The band gap and minimum optical phonon frequency of 10 crystals of space group Pm that contain nitrogen, calculated at the PBE level with VASP 6.6.1, are listed in the table.

\begin{tabular}{lrr}
\hline
crystal & band gap (eV) & min. optical phonon at Γ (cm⁻¹) \\
\hline
AlGa2AsN4 & 0.00 & 97.4 \\
Ga3InN4 & 0.82 & 102.3 \\
Al3InP2N2 & 0.00 & 81.8 \\
ScAl7N8 & 3.83 & 141.1 \\
Ga2BAsN4 & 0.45 & 105.3 \\
ZnAl6SnN8 & 2.24 & 144.7 \\
Ga2In2AsN3 & 0.00 & 71.1 \\
Ga3AlN4 & 2.22 & 137.6 \\
GaIn3N4 & 0.00 & 85.8 \\
Al4PN3 & 0.52 & 156.3 \\
\hline
\end{tabular}

- In most cases, the minimum optical phonon frequency is higher where the band gap is larger.
- This tendency is not followed by ScAl7N8 and Al4PN3. Although the band gap of ScAl7N8 is larger (3.83 eV against 0.52 eV), its minimum optical phonon frequency of 141.1 cm⁻¹ is lower than the 156.3 cm⁻¹ of Al4PN3.
- Averaged over the 4 crystals that contain indium, the band gap amounts to 0.20 eV. The average over the rest of the table is 1.54 eV.

With PBE, band gaps are generally underestimated relative to measurement.